**Table of minimum optical phonon frequency, basal-plane phonon-limited resistivity at 300 K, basal-plane Drude plasma energy and elastic constant C12 for crystals of space group P-6m2 that contain phosphorus**

Here we compare 7 crystals of space group P-6m2 that contain phosphorus. For each one the table gives the minimum optical phonon frequency, basal-plane phonon-limited resistivity at 300 K, basal-plane Drude plasma energy and elastic constant C12. The values come from PBEsol calculations in the unnamed plane-wave code.

```
crystal,min. optical phonon at Γ (cm⁻¹),basal-plane phonon-limited resistivity at 300 K (μΩ cm),basal-plane Drude plasma energy (eV),C12 (GPa)
Sr2NiCuP2,95.93,13.5,4.220,62.9
Mo2SbP,165.58,28.0,4.558,112.0
Mo2SiP,203.37,17.8,4.361,125.3
Nb2P3,137.13,49.7,3.015,78.8
Ta2P3,107.98,48.8,3.271,76.0
W2P3,112.02,25.8,3.595,85.8
Mo2AsP,193.99,14.5,4.932,125.1
```

The elastic constant C12 and the minimum optical phonon frequency tend to rise together. A higher elastic constant C12 usually goes with a higher minimum optical phonon frequency. An exception is W2P3 against Nb2P3: W2P3 has the higher elastic constant C12 of the two (85.8 GPa against 78.8 GPa), yet its minimum optical phonon frequency of 112.02 cm⁻¹ is lower than that of Nb2P3 (137.13 cm⁻¹). At the top of the elastic constant C12 scale stands Mo2SiP, with 125.3 GPa. At the bottom stands Sr2NiCuP2, with 62.9 GPa.